This table covers 6 crystals that contain selenium. For each it gives volume per atom and c/a ratio, as calculated with r2SCAN+rVV10 using the unnamed plane-wave code.

| crystal | volume per atom (Å³) | c/a |
|---|---|---|
| Bi2Te2Se (R-3m) | 32.98 | 7.167 |
| InSe (R3m) | 29.44 | 6.281 |
| GaSe (P6_3/mmc) | 24.58 | 4.294 |
| MoSe2 (2H-MoS2 type) | 20.65 | 3.962 |
| PtSe2 (2H-MoS2 type) | 20.94 | 3.133 |
| Ta2Se (P4/nmm) | 18.89 | 2.971 |

In general, the larger the c/a ratio, the larger the volume per atom. This does not hold for MoSe2 and PtSe2. MoSe2 has the larger c/a ratio of the two, 3.962 against 3.133. Its volume per atom of 20.65 Å³ is smaller than the 20.94 Å³ of PtSe2. Of these crystals, Bi2Te2Se has the largest c/a ratio, at 7.167. Ta2Se has the smallest c/a ratio, at 2.971.